For 14 antimony-doped crystals, the change in volume per atom, substitution energy and distance to the site's neighbours were calculated with PBEsol in the unnamed code. The results are given below.

| crystal | crystal structure | defect | change in volume (%) | substitution energy (eV) | mean distance to neighbours (Å) |
|---|---|---|---|---|---|
| Nb3Sn | Pm-3n | Sb-doped, cell of 32 atoms | -0.119 | -0.47 | 2.93 |
| AuSn4 | C2/c | Sb-doped, cell of 30 atoms | -0.046 | 0.21 | 2.97 |
| Ag2HgSiSe2S2 | C2 | Sb-doped, cell of 32 atoms | 0.649 | 1.27 | 2.56 |
| CdPb3Te4 | R-3m | Sb-doped, cell of 32 atoms | 0.685 | 0.77 | 3.08 |
| Sr3Ti2O7 | I4/mmm | Sb-doped, cell of 48 atoms | 1.206 | 6.28 | 1.97 |
| Zr5TaGe4 | P4/m | Sb-doped, cell of 30 atoms | 1.422 | 0.72 | 2.84 |
| Hf2Ta3NbN6 | P-6m2 | Sb-doped, cell of 48 atoms | 1.459 | 6.67 | 2.34 |
| Si3Ge3Sn2 | Cm | Sb-doped, cell of 32 atoms | 1.698 | 0.62 | 2.72 |
| CdGeAs2 | I-42d | Sb-doped, cell of 40 atoms | 1.884 | 1.00 | 2.65 |
| Mg2InAgS4 | I-42m | Sb-doped, cell of 40 atoms | 1.964 | 4.42 | 2.69 |
| SiGe2Sn | R3m | Sb-doped, cell of 32 atoms | 2.049 | 0.39 | 2.69 |
| Ir4SiGe3 | R3 | Sb-doped, cell of 32 atoms | 2.385 | 1.72 | 2.88 |
| Ag5PS4Cl2 | Amm2 | Sb-doped, cell of 36 atoms | 2.740 | 1.61 | 2.47 |
| CoPtO2 | R-3m | Sb-doped, cell of 28 atoms | 5.246 | 2.53 | 2.03 |

Across the table, Sb-doped CdPb3Te4 is at the top end of the distance to the site's neighbours range with 3.08 Å, and Sb-doped Sr3Ti2O7 is at the bottom end with 1.97 Å. The distance to the site's neighbours mostly decreases as the substitution energy increases, with some exceptions. One exception is Sb-doped Ir4SiGe3 compared with Sb-doped SiGe2Sn. Its substitution energy of 1.72 eV exceeds the 0.39 eV of Sb-doped SiGe2Sn, while its distance to the site's neighbours of 2.88 Å is larger than the 2.69 Å of Sb-doped SiGe2Sn.